### Films with (100) faces, minimum direct gap, ionisation energy, electron affinity and mean nearest-neighbour distance

This table holds the calculated minimum direct gap, ionisation energy, electron affinity and mean nearest-neighbour distance of 16 films with (100) faces. The calculations were done in VASP 6.6.1 at the PBE level.

| crystal | crystal structure | film | minimum direct gap (eV) | ionisation energy (eV) | electron affinity (eV) | mean nearest-neighbour distance (Å) |
|---|---|---|---|---|---|---|
| LaZnSbO(100) | P4/nmm | 8.5 Å | 0.522 | 2.998 | 2.5 | 2.472 |
| SiO2(100) | P4_2/mnm | 10.6 Å | 4.553 | 8.584 | 4.0 | 1.750 |
| NaTaO3(100) | Cmcm | 10.8 Å | 3.480 | 7.021 | 3.5 | 1.978 |
| Al2GaSb2As(100) | Imm2 | 4.3 Å | 1.577 | 5.183 | 3.7 | 2.512 |
| ZrO2(100) | P4_2/nmc | 3.6 Å | 3.666 | 6.236 | 2.7 | 1.998 |
| Sr2HfTiO6(100) | I4/m | 11.3 Å | 2.963 | 6.101 | 3.1 | 2.057 |
| Zn3Cd2TeSe4(100) | Imm2 | 8.5 Å | 1.418 | 5.512 | 4.1 | 2.518 |
| Al3Sb2P(100) | I-4m2 | 8.5 Å | 0.859 | 4.832 | 4.2 | 2.523 |
| CdHg4S5(100) | I-4m2 | 4.2 Å | 1.323 | 5.673 | 4.4 | 2.495 |
| GaIn2N3(100) | I-4m2 | 5.2 Å | 0.604 | 5.142 | 4.7 | 2.033 |
| LiNO2(100) | Imm2 | 9.9 Å | 2.685 | 6.373 | 3.8 | 1.447 |
| Al3PN2(100) | Imm2 | 10.0 Å | 1.791 | 5.428 | 3.7 | 1.947 |
| Mg5Te2S3(100) | I-4m2 | 6.4 Å | 1.919 | 5.175 | 3.3 | 2.519 |
| MgBe2Pb2S5(100) | C2/m | 12.9 Å | 1.538 | 5.377 | 4.5 | 2.291 |
| Cd5Te2S3(100) | I-4m2 | 4.4 Å | 1.386 | 5.247 | 3.9 | 2.577 |
| AlIn2As3(100) | I-4m2 | 8.5 Å | 0.998 | 4.987 | 4.0 | 2.568 |

Crystals with a higher ionisation energy mostly have a smaller mean nearest-neighbour distance. An exception: Zn3Cd2TeSe4(100) has an ionisation energy of 5.512 eV and GaIn2N3(100) one of 5.142 eV, so the ionisation energy of Zn3Cd2TeSe4(100) is higher. Even so, the mean nearest-neighbour distance of Zn3Cd2TeSe4(100) (2.518 Å) is larger than that of GaIn2N3(100) (2.033 Å).